Density of states near the Fermi level and distance to the site's neighbours of point defects in crystals that contain nitrogen

The table lists density of states near the Fermi level and distance to the site's neighbours for 9 point defects in crystals that contain nitrogen, calculated with PBE in SIESTA 5.4.2.

| crystal | crystal structure | defect | DOS within 0.4 eV of the Fermi level (states/eV per atom) | mean distance to neighbours (Å) |
|---|---|---|---|---|
| TiN | rock salt | 25% O | 0.491 | 2.1312 |
| Zr2AlN | P6_3/mmc | 6.25% Hf | 0.377 | 2.2368 |
| ZrTi4N5 | Immm | 10% O | 0.419 | 2.2745 |
| Ti2NbCN2 | Immm | 25% P | 0.328 | 2.4140 |
| GaInAsN | Pmm2 | 12.5% Si, −2% biaxial strain in the (100) plane | 0.165 | 2.4409 |
| Hf4N3 | I4/mmm | 16.7% P | 0.472 | 2.4655 |
| Ca2N | R-3m | 25% C | 0.391 | 2.4813 |
| Nb3RuN4 | P3m1 | 8.33% Sn, −0.75% biaxial strain in the (0001) plane | 0.430 | 2.5481 |
| NaScI2N2 | P4/mbm | 25% S | 0.406 | 2.6507 |

Knowing the density of states near the Fermi level of an entry says little about its distance to the site's neighbours in this table.